## Net spin moments per atom across a set of crystals that contain oxygen

Using CP2K with PBEsol, the net spin moments per atom were calculated for 7 crystals that contain oxygen. The table below shows what came out. Before these calculations, the crystal structures had been relaxed with PBE. The mean atomic mass is given for reference. It follows from the formula and is not something the calculations produce. We should add that whether every one of these crystals can be made is not something these calculations reveal. Some of them are only on paper.

| crystal | mean atomic mass (u) | net moment per atom (μB) |
|---|---|---|
| SrNbCrPbO6 (F-43m) | 53.6 | 0.30 |
| BaSrMgReO6 (F-43m) | 53.1 | 0.09 |
| ScFe2BiO6 (R3) | 46.2 | 0.00 |
| Sc2TiBiO6 (R3) | 44.3 | 0.10 |
| La3TiAl2O9 (P-3m1) | 44.2 | 0.06 |
| TiFeO3 (R3c) | 30.3 | 0.80 |
| SrNiSi2O6 (C2/c) | 29.8 | 0.20 |

The net spin moment per atom and the mean atomic mass show no clear connection in these results. Among these crystals, the net spin moment per atom is largest for TiFeO3, where it reaches 0.80 μB. It is smallest for ScFe2BiO6, at 0.00 μB.